**A data brief on crystals that contain copper: density of states near the Fermi level and volume per atom**

The density of states near the Fermi level and volume per atom shown for the following 7 crystals that contain copper were obtained by calculation, with PBE+D3 as the method and VASP 6.6.1 as the code. Mean atomic masses are derived from the formulas and are not outputs of the calculations.

| crystal | structure | DOS within 0.2 eV of the Fermi level (states/eV per atom) | mean atomic mass (u) | volume per atom (Å³) |
|---|---|---|---|---|
| CsCuCl3 | cubic perovskite | 0.4 | 61 | 24.55 |
| Cu2TeS | P4mm | 0.6 | 72 | 18.62 |
| CdCu | P4mm | 0.3 | 88 | 15.79 |
| Al2Cu | antifluorite | 0.3 | 39 | 15.58 |
| Zn2CuAu | Heusler | 0.2 | 98 | 14.27 |
| Cu6SnSb | Pmm2 | 0.2 | 78 | 14.04 |
| Cu3P | P6_3/mmc | 0.1 | 55 | 12.25 |

At 24.55 Å³, the volume per atom of CsCuCl3 is the largest in the set. At the other end is Cu3P, with 12.25 Å³. Crystals with a larger volume per atom tend to have a higher density of states near the Fermi level as well. The trend does not hold for CsCuCl3 and Cu2TeS. Although CsCuCl3 has a larger volume per atom (24.55 Å³ versus 18.62 Å³), its density of states near the Fermi level is lower, at 0.4 states/eV per atom compared with 0.6 states/eV per atom.